The table lists density of states near the Fermi level and distance to the site's neighbours for 10 point defects in crystals that contain titanium. All values were calculated with LDA in CP2K.

```
crystal,crystal structure,defect,DOS within 0.4 eV of the Fermi level (states/eV per atom),mean distance to neighbours (Å)
TiCo2,cubic Laves,25% Sc,1.286,2.761
Ti2SiGe,Pmma,25% Sb,0.722,2.691
Ti3VSi2Ge2,Pmmm,"12.5% Al, −1.6% biaxial strain in the (001) plane",0.665,2.711
TiCrP,P-62m,16.7% As,0.590,2.335
Ti4ZnPbN2,P-6m2,12.5% O,0.567,2.085
TiMoSi2,Pmn2_1,25% Zr,0.562,2.670
Zr4Ti4N5,P-4m2,20% C,0.552,2.186
TiTe2,CdI2 type,"12.5% Bi, −1.6% biaxial strain in the (0001) plane",0.543,2.852
Ti2AlN,P6_3/mmc,12.5% Zn,0.435,2.860
TiN,rock salt,"Bi-doped, cell of 32 atoms",0.340,2.246
```

No clear tendency links the density of states near the Fermi level to the distance to the site's neighbours in these data. For Ti2AlN with 12.5% Zn, the distance to the site's neighbours is 2.860 Å. No other crystal in the table reaches this value. At the other end, Ti4ZnPbN2 with 12.5% O has the smallest distance to the site's neighbours, 2.085 Å. Consider the 4 crystals that contain nitrogen. Their distance to the site's neighbours averages 2.344 Å. The remaining crystals average 2.670 Å.